The table listed the formation energy and density of 11 crystals of space group Amm2, calculated with PBEsol in VASP.

| crystal | formation energy (eV/atom) | density (g/cm³) |
|---|---|---|
| ScNbGa2Sb2 | −0.37 | 7.440 |
| Zr3Ti3Al2Ni | −0.28 | 5.499 |
| Co4NiPt3B4 | −0.15 | 12.844 |
| ZnCd3S4 | −0.65 | 4.724 |
| CdCu2SnSe2S2 | −0.38 | 5.386 |
| Ta2Co5Ir | −0.33 | 14.489 |
| Ta3VO10 | −2.67 | 5.467 |
| NiCu2Ag3Pb2 | 0.19 | 11.210 |
| Sr2ZrGeO6 | −2.86 | 5.655 |
| InAuSb | −0.10 | 9.779 |
| LiGaS2 | −0.95 | 3.134 |

The table showed a tendency for crystals of higher formation energy to have a higher density. Compared with Sr2ZrGeO6, ZnCd3S4 had a higher formation energy, −0.65 eV/atom against −2.86 eV/atom, but a lower density, 4.724 g/cm³ against 5.655 g/cm³, contrary to the tendency.

InAuSb and Ta2Co5Ir likewise did not follow the tendency: with −0.10 eV/atom against −0.33 eV/atom, InAuSb had the higher formation energy, while its density was lower, at 9.779 g/cm³ against 14.489 g/cm³ for Ta2Co5Ir. The 3 crystals that contain sulfur had a mean density of 4.415 g/cm³, the others a mean of 9.048 g/cm³.